## Formation energy and maximum zone-centre phonon frequency without LO shift across crystals that contain chlorine

For 12 crystals that contain chlorine we calculated the formation energy and maximum zone-centre phonon frequency without LO shift with optB88-vdW in CP2K, and the table collects those values.

```
crystal,structure,formation energy (eV/atom),"max. phonon at Γ, no LO shift (cm⁻¹)"
CdHgAsCl,P3m1,-0.3388,187.8
La2I3Cl3,Amm2,-2.3183,212.6
LiCuCl2,P4/mmm,-1.2674,222.3
AuBiCl4,C2/m,-0.7546,227.6
ZnCdAsCl,P3m1,-0.5335,244.3
Au2BrCl,P3m1,-0.0193,273.6
Cs2PdBr3Cl,Amm2,-1.5327,281.9
LiAgCl2,R3m,-1.3322,357.9
LiCuBrCl,P3m1,-1.1949,373.0
Li2BrCl,P3m1,-1.9625,383.7
Pt2NCl,P-4m2,0.2211,686.0
CsKHCl,P4mm,-1.1322,753.5
```

Formation energy and maximum zone-centre phonon frequency without LO shift don't seem to be connected in any clear way for these crystals. For maximum zone-centre phonon frequency without LO shift, the two ends are CsKHCl at 753.5 cm⁻¹ and CdHgAsCl at 187.8 cm⁻¹.